In this exercise we work with 11 films that contain oxygen, whose ionisation energy, electron affinity and minimum direct gap were computed at the optB88-vdW level in CP2K 2026.2. Before these calculations, all structures were relaxed with a different method, PBEsol.

| crystal | crystal structure | film | ionisation energy (eV) | electron affinity (eV) | minimum direct gap (eV) |
|---|---|---|---|---|---|
| Li2CO3(001) | C2/c | 5.6 Å | 6.44 | 1.3 | 5.21 |
| LaYO3(11-20) | P3m1 | 3.8 Å | 4.58 | 1.8 | 3.02 |
| ZrTiO4(100) | Pmn2_1 | 7.8 Å | 7.58 | 3.7 | 3.88 |
| Li2SnO3(100) | Cmc2_1 | 15.1 Å | 6.45 | 4.0 | 2.48 |
| Al2O3(010) | Pbcn | 9.6 Å | 6.74 | 4.2 | 2.58 |
| HfTeO(11-20) | P3m1 | 7.1 Å | 5.77 | 4.2 | 1.64 |
| HfTiO4(010) | Pc | 5.3 Å | 8.31 | 4.5 | 3.82 |
| LiNbO3(11-20) | R3c | 7.7 Å | 7.42 | 4.5 | 2.91 |
| AlInO3(10-10) | P6_3/mmc | 11.3 Å | 5.91 | 4.6 | 1.45 |
| Bi2O3(001) | P-42_1c | 8.3 Å | 6.66 | 4.8 | 1.89 |
| Rh2O3(0001) | R-3c | 9.2 Å | 5.29 | 4.8 | 0.50 |

If the rows are compared pairwise, the one with the larger electron affinity usually has the smaller minimum direct gap. HfTiO4(010) runs against this trend. Its electron affinity is larger than that of Li2SnO3(100) (4.5 eV against 4.0 eV), yet its minimum direct gap is larger (3.82 eV against 2.48 eV).